The numbers below are calculated, not measured. They give volume per atom and density for 9 crystals of three elements, from PBE runs in VASP 6.6.1. The mean atomic mass only depends on the formula. It isn't one of the calculated values.

```
crystal           mean atomic mass (u)  volume per atom (Å³)  density (g/cm³)
SiBF (P4/nmm)                       19                   9.8              3.3
WSi2C3 (Cmc2_1)                     46                  11.2              6.8
HfSi2N2 (Fmmm)                      53                  11.8              7.4
NaTaO3 (P4/mbm)                     50                  12.3              6.8
Al3BN2 (I4/mmm)                     20                  15.4              2.2
LiPS3 (Fm-3m)                       27                  19.2              2.3
HfAu4Sb (F-43m)                    181                  20.2             14.9
ZrSn2S3 (I4/mmm)                    71                  25.9              4.5
Zr3HfS8 (P2/m)                      59                  26.4              3.7
```

Crystals with a larger volume per atom mostly have a higher mean atomic mass as well. It's a tendency, not a rule. The trend breaks for LiPS3 and HfSi2N2. Their volumes per atom are 19.2 Å³ and 11.8 Å³, their mean atomic masses 27 u and 53 u. So LiPS3 has the larger volume per atom but a lower mean atomic mass. Of these crystals, 3 contain sulfur. Their mean volume per atom is 23.8 Å³, against 13.4 Å³ for the rest.